# Lattice parameter c and minimum direct gap computed for a set of crystals with the wurtzite structure

Using RPBE+D3 in VASP 6.6.1, we computed the lattice parameter c and minimum direct gap of 7 crystals with the wurtzite structure. The table summarizes these results.

```
crystal  c (Å)  minimum direct gap (eV)
CdSe      7.08                      0.8
CdTe      7.61                      0.8
AlSb      7.20                      1.0
CdS       6.76                      1.3
AlAs      6.62                      1.8
AlP       6.36                      2.5
AlN       5.00                      4.2
```

In most cases, the crystals with a larger minimum direct gap have a smaller lattice parameter c. AlSb and CdSe form an exception. AlSb leads in minimum direct gap, with 1.0 eV against 0.8 eV. Its lattice parameter c is larger nonetheless, with 7.20 Å against 7.08 Å. The mean minimum direct gap is 1.0 eV over the 3 crystals that contain cadmium. It is 2.4 eV over the remaining crystals.